For 10 crystals of space group C2/m that contain silicon, the mean nearest-neighbour distance, density and band gap were calculated with LDA, using GPAW, and the results are collected in the following table.

```
crystal   mean nearest-neighbour distance (Å)  density (g/cm³)  band gap (eV)
Lu2Si2O7                                 1.73            6.378           4.63
Y2Si2O7                                  1.74            4.133           4.85
CoNi3Si8                                 2.29            5.064           0.00
Si3Ge                                    2.35            3.205           0.41
SiGe                                     2.36            3.995           0.41
Si5Sn                                    2.37            3.312           0.00
SiGe3                                    2.40            4.727           0.28
SiSn                                     2.45            4.691           0.31
ZrTiSi4                                  2.49            4.678           0.00
NbWSi4                                   2.62            7.869           0.00
```

The mean nearest-neighbour distance and the band gap tend to move in opposite directions: where the mean nearest-neighbour distance is larger, the band gap is usually smaller. An exception is SiSn. Its mean nearest-neighbour distance of 2.45 Å exceeds the 2.29 Å of CoNi3Si8, but its band gap, 0.31 eV, is larger than that of CoNi3Si8, 0.00 eV. Measured band gaps are usually larger than those calculated with LDA.